Calculated mean nearest-neighbour distance and formation energy for crystals of space group P-4m2 that contain selenium

I ran PBE calculations in VASP for 10 crystals of space group P-4m2 that contain selenium. The table gives their mean nearest-neighbour distance and formation energy.

```
crystal      mean nearest-neighbour distance (Å)  formation energy (eV/atom)
Be2TeSe                                   2.3216                       −0.54
Zn2TeSe                                   2.5529                       −0.56
Li2VSe2                                   2.5603                       −0.82
TiNbSe4                                   2.6019                       −0.58
HfTiSe4                                   2.6276                       −0.87
ZrTiSe4                                   2.6415                       −0.90
Hf3TiSe8                                  2.6503                       −0.94
ZrHfSe4                                   2.6853                       −1.05
RbK3Se2Br12                               2.8641                       −1.00
K3NaSe2                                   3.2540                       −1.06
```

Formation energy and mean nearest-neighbour distance mostly move in opposite directions. Where the formation energy is higher, the mean nearest-neighbour distance is usually smaller. TiNbSe4 is one case that doesn't fit. Its formation energy of −0.58 eV/atom is higher than the −0.82 eV/atom of Li2VSe2. Its mean nearest-neighbour distance of 2.6019 Å is larger than the 2.5603 Å of Li2VSe2. The formation energy hardly differs between ZrHfSe4 and K3NaSe2 (−1.05 eV/atom and −1.06 eV/atom). The mean nearest-neighbour distance does: 2.6853 Å for ZrHfSe4, 3.2540 Å for K3NaSe2.